# Calculated band gap, maximum zone-centre phonon frequency without LO shift and minimum optical phonon frequency for crystals of space group I-4m2

The 10 crystals of space group I-4m2 in the table below are compared by their band gap, maximum zone-centre phonon frequency without LO shift and minimum optical phonon frequency. Every entry is a calculated value, obtained with LDA as implemented in VASP.

| crystal | band gap (eV) | max. phonon at Γ, no LO shift (cm⁻¹) | min. optical phonon at Γ (cm⁻¹) |
|---|---|---|---|
| ZrHfO4 | 4.0 | 657 | 125.7 |
| HfSiO4 | 4.0 | 822 | 179.0 |
| TaAlSi2O8 | 3.9 | 1081 | 48.5 |
| Al2InSb3 | 0.8 | 327 | 46.4 |
| In3AsP2 | 0.2 | 322 | 54.6 |
| Si5Sn | 0.1 | 479 | 78.8 |
| GeBiSbS4 | 0.0 | 234 | -161.3 |
| Hg3SeS2 | 0.0 | 267 | 20.8 |
| HfWO4 | 0.0 | 637 | -78.1 |
| NbAl2Ni | 0.0 | 378 | 132.6 |

Averaged over the 4 crystals that contain oxygen, the band gap is 3.0 eV. For the remainder, the average is 0.2 eV. There is a general tendency for the maximum zone-centre phonon frequency without LO shift to be higher where the band gap is larger. The tendency does not hold everywhere. For In3AsP2, the band gap is 0.2 eV, above the 0.0 eV of HfWO4, but the maximum zone-centre phonon frequency without LO shift of In3AsP2, 322 cm⁻¹, is lower than that of HfWO4, 637 cm⁻¹.

A negative entry among the phonon frequencies above should be read as an imaginary frequency. Such a frequency shows that the crystal is not stable in the arrangement considered here.